Below you will find 14 crystals that contain sulfur. Their band gaps were calculated with LAK, and VASP was the program used. The structures used here were relaxed beforehand with a different method, r2SCAN. The column with the mean atomic mass is worked out from the formula and is not an output of the calculations.

| crystal | mean atomic mass (u) | band gap (eV) |
|---|---|---|
| BiSI (Pnma) | 122.6 | 2.39 |
| Hf2SeS (Imm2) | 117.0 | 0.00 |
| Ba2AuSbS4 (Pmmm) | 90.2 | 0.00 |
| Zn5PbSe3S3 (Cm) | 72.3 | 1.76 |
| ZrHfS4 (Cmmm) | 66.3 | 0.79 |
| GaIn2S3 (Immm) | 65.9 | 0.00 |
| AlAgSeS (R3m) | 61.5 | 0.39 |
| FeSb2S4 (Pnma) | 61.1 | 0.81 |
| MgIn4CdS8 (F-43m) | 60.9 | 2.60 |
| PdS2 (Pa-3) | 56.8 | 0.00 |
| GaS (Pnnm) | 50.9 | 2.42 |
| ScNbCS (R3m) | 45.5 | 0.00 |
| CrCuS2 (R3m) | 44.9 | 0.61 |
| Be4CdSe2S3 (R3m) | 40.3 | 2.87 |

Two crystals, FeSb2S4 and MgIn4CdS8, have nearly equal mean atomic mass (61.1 u, 60.9 u). Their band gap, on the other hand, is clearly different: 0.81 eV compared with 2.60 eV. In this set of crystals, the mean atomic mass does not tell us much about the band gap. The two show no clear connection. Keep in mind that these calculations say nothing about whether every crystal here can actually be made. Some are known only on paper.